**Calculated volume per atom, band gap and effective electron mass across crystals of space group Imma that contain oxygen**

We computed volume per atom, band gap and effective electron mass with PBEsol in VASP 6.6.1 for 15 crystals of space group Imma that contain oxygen, and the table gives the results. The formula alone gives the mean atomic mass, so that column does not depend on the calculations.

| crystal | mean atomic mass (u) | volume per atom (Å³) | band gap (eV) | electron mass (mₑ) |
|---|---|---|---|---|
| AlInO3 | 38 | 10.0 | 1.810 | 0.3 |
| ZnAlGaO4 | 32 | 9.9 | 3.139 | 0.3 |
| MgAlGaO4 | 26 | 10.0 | 3.897 | 0.3 |
| MgScGaO4 | 29 | 11.2 | 3.340 | 0.3 |
| TiHgO3 | 59 | 11.3 | 1.277 | 0.4 |
| BaTi2SnO7 | 42 | 12.3 | 1.119 | 0.4 |
| BaLiCuO2 | 48 | 15.8 | 2.066 | 0.5 |
| SrHfO3 | 63 | 13.4 | 3.976 | 0.6 |
| LaAlO3 | 43 | 10.8 | 3.726 | 0.6 |
| LaYHf2O7 | 63 | 13.3 | 3.707 | 0.7 |
| CaTa2SnO7 | 58 | 13.2 | 1.008 | 0.8 |
| BaZrSi2O7 | 36 | 10.7 | 2.118 | 0.9 |
| ZnGeSnO4 | 46 | 12.8 | 0.523 | 1.0 |
| Mg2ZrO4 | 29 | 11.8 | 3.865 | 1.1 |
| Mg2TiO4 | 23 | 10.7 | 2.683 | 1.4 |

If you compare crystals two at a time, the one with the larger volume per atom mostly also has the higher mean atomic mass. Look at MgScGaO4 and AlInO3 to see that the rule is not strict: MgScGaO4 has a larger volume per atom (11.2 Å³ against 10.0 Å³), but a lower mean atomic mass (29 u against 38 u).

Averaged over the 4 crystals that contain aluminium, the volume per atom is 10.2 Å³, compared with 12.4 Å³ for the rest. At one end of the volume per atom range we find BaLiCuO2 with 15.8 Å³, and at the other end ZnAlGaO4 with 9.9 Å³. LaAlO3 and Mg2TiO4 have nearly the same volume per atom (10.8 Å³ and 10.7 Å³), but clearly different mean atomic masses: 43 u against 23 u.